Calculations with PBE in the unnamed plane-wave code provide the minimum optical phonon frequency, mean nearest-neighbour distance and maximum zone-centre phonon frequency without LO shift of the 10 crystals that contain bismuth compiled below.

```
crystal        structure  min. optical phonon at Γ (cm⁻¹)  mean nearest-neighbour distance (Å)  max. phonon at Γ, no LO shift (cm⁻¹)
GeBi2Te4           I-4m2                            -95.7                                3.063                                    98
LaPtBi      half-Heusler                             80.4                                3.019                                   126
In5BiSb4           I-4m2                             26.1                                2.886                                   168
Ga4Bi3As            Amm2                             26.3                                2.650                                   202
AlGaBi2            P-4m2                             34.7                                2.790                                   275
Al2GaBiSb4         P-4m2                             26.1                                2.749                                   302
AlBiO3               R3c                             77.0                                1.982                                   696
ScPb2BiO6          Fm-3m                           -174.8                                2.258                                   718
BaNaTiBiO6         F-43m                           -104.4                                2.172                                   727
Sr2TaBiO6         P4/mmm                           -212.4                                2.246                                   740
```

In most cases, the mean nearest-neighbour distance is smaller where the maximum zone-centre phonon frequency without LO shift is higher. Comparing Sr2TaBiO6 with AlBiO3 gives a counterexample. The maximum zone-centre phonon frequency without LO shift of Sr2TaBiO6 (740 cm⁻¹) exceeds that of AlBiO3 (696 cm⁻¹), while the mean nearest-neighbour distance of Sr2TaBiO6 (2.246 Å) is larger than that of AlBiO3 (1.982 Å). A negative value in the phonon frequency table represents an imaginary frequency and shows that the structure, as given, is not stable.